Using SIESTA with PBEsol, density of states near the Fermi level, mean nearest-neighbour distance and work function were calculated for 9 films with (110) faces that contain silver. The table gives the results.

| crystal | crystal structure | film | DOS within 0.2 eV of the Fermi level (states/eV per atom) | mean nearest-neighbour distance (Å) | work function (eV) |
|---|---|---|---|---|---|
| AgRu3(110) | P4/mmm | 5.7 Å | 1.4 | 2.6071 | 4.62 |
| ScAg(110) | – | 7 Å, Sc at the surface | 1.2 | 2.8583 | 3.08 |
| LaScAg2(110) | – | 10 Å, La at the surface | 1.1 | 2.9040 | 1.72 |
| Lu2ScAg3(110) | – | 7 Å, Lu at the surface | 0.9 | 2.8794 | 3.05 |
| MgScAg2(110) | – | 10 Å, Mg at the surface | 0.6 | 2.8484 | 3.53 |
| Li3Mn2Ag5(110) | – | 11 Å, Mn at the surface | 0.5 | 2.6784 | 4.07 |
| Li2AgSn(110) | F-43m | 9.3 Å | 0.4 | 2.7248 | 3.99 |
| Li4MgAg2Pb(110) | – | 9 Å, Mg at the surface | 0.4 | 2.7621 | 3.14 |
| LiAg(110) | – | 11 Å, Li at the surface | 0.3 | 2.6717 | 3.27 |

At 2.9040 Å, the mean nearest-neighbour distance of LaScAg2(110) is the largest in the set, while AgRu3(110) sits at the bottom with 2.6071 Å. The work function mostly runs against the mean nearest-neighbour distance here, with some exceptions. Li2AgSn(110) and LiAg(110) go against this: Li2AgSn(110) has the larger mean nearest-neighbour distance (2.7248 Å against 2.6717 Å), yet its work function is larger, 3.99 eV against 3.27 eV.